For 15 crystals of three elements, the mean nearest-neighbour distance, minimum optical phonon frequency and formation energy were calculated with PET-OMAD-S using UPET 0.3.1. The results are collected in the following table. Mean atomic masses are included for reference. They follow from the formula and are not outputs of the calculations.

```
crystal,mean nearest-neighbour distance (Å),min. optical phonon at Γ (cm⁻¹),mean atomic mass (u),formation energy (eV/atom)
In2AuSn2 (I4/mmm),3.11,32,133,-0.05
Ag2AuPd2 (Aea2),2.64,-45,125,0.14
BaPdTe (I4_1md),2.96,48,124,-1.16
InMo3Se3 (P6_3/m),2.70,39,91,-0.44
IrRuSi2 (P4/mmm),2.54,96,87,-0.55
Nb4W2C3 (C2/m),2.15,83,86,-0.39
Ga7Sb4As3 (Cm),2.52,46,86,-0.19
Zr4AlGe (P-6m2),2.82,101,77,-0.52
AlInAs2 (P3m1),2.51,51,73,-0.12
Si3Ge4Pb (P3m1),2.44,31,73,0.16
HfNb3Si4 (Pm),2.53,127,71,-0.74
HgPb2H6 (I4/mmm),2.08,-516,69,0.43
Si4GeSn (I-4m2),2.41,71,51,0.08
TiMo3N4 (C2/m),2.13,172,49,-0.91
ScGaN2 (P4/mmm),2.18,135,36,-1.06
```

At the two ends of the range in minimum optical phonon frequency are HgPb2H6, with -516 cm⁻¹, and TiMo3N4, with 172 cm⁻¹. There is a general tendency for the minimum optical phonon frequency to be lower in crystals with a higher formation energy. The tendency does not hold for Zr4AlGe and BaPdTe: with -0.52 eV/atom the formation energy of Zr4AlGe is higher than the -1.16 eV/atom of BaPdTe, while the minimum optical phonon frequency of Zr4AlGe, 101 cm⁻¹, is higher than that of BaPdTe, 48 cm⁻¹.

Negative entries in the phonon frequency table represent imaginary frequencies. Their presence means the structure is not stable in the form considered.